**Calculated distance to the site's neighbours, change in volume per atom and substitution energy of point defects in crystals that contain oxygen**

The calculations used PET-OMAD-S in UPET and cover 12 point defects in crystals that contain oxygen. For each, the table gives the distance to the site's neighbours, change in volume per atom and substitution energy.

| crystal | crystal structure | defect | mean distance to neighbours (Å) | change in volume (%) | substitution energy (eV) |
|---|---|---|---|---|---|
| Zr5Ga3O | P6_3/mcm | Sn-doped, cell of 36 atoms | 2.7746 | 0.93 | 1.66 |
| LaScO3 | Pnma | Sr-doped, cell of 40 atoms | 2.6343 | -0.29 | 0.04 |
| ScTaPb2O6 | Pmm2 | Bi-doped, cell of 40 atoms | 2.4683 | -0.02 | 0.60 |
| MgZnO2 | P3m1 | Sn-doped, cell of 36 atoms | 2.2408 | 2.97 | 1.72 |
| ZrO2 | rutile | Y-doped, cell of 24 atoms | 2.2220 | 2.43 | 2.23 |
| PbO2 | Pnma | Ga-doped, cell of 24 atoms | 2.1575 | -2.24 | -0.56 |
| Ga4GeO8 | C2/m | Sn-doped, cell of 26 atoms | 2.0787 | 3.94 | 1.76 |
| Li2HfMoO6 | R3 | Nb-doped, cell of 40 atoms | 1.9859 | 1.16 | -1.22 |
| In2CdO4 | spinel | Al-doped, cell of 28 atoms | 1.9721 | -3.34 | -3.22 |
| ZnO | zinc blende | Ga-doped, cell of 32 atoms | 1.8857 | 0.58 | -0.46 |
| LiInO | P4/mmm | Zn-doped, −1.5% biaxial strain in the (001) plane, cell of 24 atoms | 1.8248 | 0.12 | -0.11 |
| AlInCdO4 | R3m | Si-doped, cell of 28 atoms | 1.7690 | -0.49 | 1.00 |

On the whole, the change in volume per atom and the substitution energy rise together, with a larger change in volume per atom mostly matching a higher substitution energy. Nb-doped Li2HfMoO6 and Si-doped AlInCdO4 run against this tendency. Nb-doped Li2HfMoO6 has the larger change in volume per atom of the two (1.16 % against -0.49 %), yet its substitution energy is lower (-1.22 eV against 1.00 eV). The highest substitution energy in the table belongs to Y-doped ZrO2, at 2.23 eV, and the lowest substitution energy to Al-doped In2CdO4, at -3.22 eV.

Each defect is neutral. The reported energies correspond to exchange of atoms with the pure elements.